## Computed longitudinal speed of sound, formation energy and volume per atom for crystals that contain platinum

We calculated the longitudinal speed of sound, formation energy and volume per atom of 17 crystals that contain platinum with MACE-MPA-0, using MACE, and collected the results in the table below.

```
crystal,structure,longitudinal speed of sound (km/s),formation energy (eV/atom),volume per atom (Å³)
SrCaPt3O8,R3m,4.6,-1.51,14.122
Co3PtTe4,P2/m,3.8,-0.09,19.093
Pd2PtIrGe4,Pm,4.2,-0.44,16.397
Pd2PtRuGe4,Pm,4.4,-0.43,16.205
FeCoPt,C2/m,4.8,-0.08,13.241
Al4CoNiPt2,Pm,5.2,-0.76,13.467
TiCoCuPt,Pmmm,5.3,-0.47,13.271
FeCo2Pt,Pmm2,4.8,-0.05,12.650
Al5Ni2CuPtIr,Cm,5.3,-0.62,14.407
Ga2Pd5Pt,I4/mmm,4.2,-0.46,15.322
ScPt3,Cu3Au type,4.3,-1.06,16.251
PtIrGe2,Pmn2_1,4.3,-0.42,16.295
Ti4Pt4SnPb3,P-43m,3.9,-0.58,20.989
Ga2PdPt5,I4/mmm,4.1,-0.45,15.308
MnFe2Ni7Pt2,Pmmm,5.6,-0.17,12.206
Co8Pt,I4/mmm,5.8,-0.01,11.546
Ga2Pd3Pt3,Fmmm,4.1,-0.46,15.306
```

As a rule, a higher longitudinal speed of sound comes with a smaller volume per atom here, with some exceptions. The tendency does not hold for ScPt3 and Ga2Pd3Pt3. With 4.3 km/s, ScPt3 has a higher longitudinal speed of sound than Ga2Pd3Pt3 (4.1 km/s), while its volume per atom, 16.251 Å³, is larger than that of Ga2Pd3Pt3 (15.306 Å³). Here is a further case. Ga2PdPt5 has a longitudinal speed of sound of 4.1 km/s and a volume per atom of 15.308 Å³. PtIrGe2 has a higher longitudinal speed of sound of 4.3 km/s, yet its volume per atom is larger, at 16.295 Å³. In the table, 3 crystals contain nickel. Their mean longitudinal speed of sound is 5.4 km/s, compared with 4.5 km/s for the rest. The longitudinal speed of sound is highest for Co8Pt (5.8 km/s) and lowest for Co3PtTe4 (3.8 km/s).